The formation energy, density and volume per atom shown below were computed for 16 crystals that contain tin using MACE-MPA-0 in MACE.

```
crystal        structure  formation energy (eV/atom)  density (g/cm³)  volume per atom (Å³)
ZnSnO2              R-3m                     -1.0912            6.773                13.244
Sn3P4              P-43m                      0.0561            4.420                25.765
BaSrZrSnO6        P4_2/m                     -2.8797            6.057                14.555
Si4Ge4SnPb3           Cm                      0.2209            5.829                27.137
SrSnCO              P3m1                     -0.7432            5.031                19.335
CaZr2SnO6         P4/mmm                     -2.8209            4.995                14.537
ZrHfGeSnO8          Pmmm                     -2.6351            6.699                12.167
InSn3              Fm-3m                      0.0456            7.122                27.449
La4Mn2FeCoSn4      I-42m                     -0.3926            6.805                25.523
MnCo2Sn          Heusler                     -0.1260            9.006                13.437
Ge2SnSe3          P4/mmm                     -0.2686            5.700                24.321
Mg2Sn3O8            C2/m                     -2.0895            5.275                12.901
Si5Sn3              Amm2                      0.1390            4.019                25.645
NdAu2Sn2          I4/mmm                     -0.4837           10.449                24.652
Fe9AuSn2            Cmmm                      0.1235            9.399                13.796
ZrHfSn2O8            I-4                     -2.6404            7.453                11.792
```

In terms of volume per atom, the table spans from ZrHfSn2O8, at 11.792 Å³, up to InSn3, at 27.449 Å³. In most cases, a crystal with a higher formation energy than another also has a larger volume per atom. An example of an exception is provided by Fe9AuSn2 and La4Mn2FeCoSn4. The formation energy is higher for Fe9AuSn2 (0.1235 eV/atom) than for La4Mn2FeCoSn4 (-0.3926 eV/atom), but the volume per atom is smaller for Fe9AuSn2, at 13.796 Å³ against 25.523 Å³. The comparison of ZnSnO2 with BaSrZrSnO6 gives a further case of this kind. With a formation energy of -1.0912 eV/atom, ZnSnO2 lies above BaSrZrSnO6 at -2.8797 eV/atom, and still its volume per atom (13.244 Å³) is smaller than that of BaSrZrSnO6 (14.555 Å³). The mean volume per atom is 14.076 Å³ among the 7 crystals that contain oxygen and 23.081 Å³ among the remaining ones.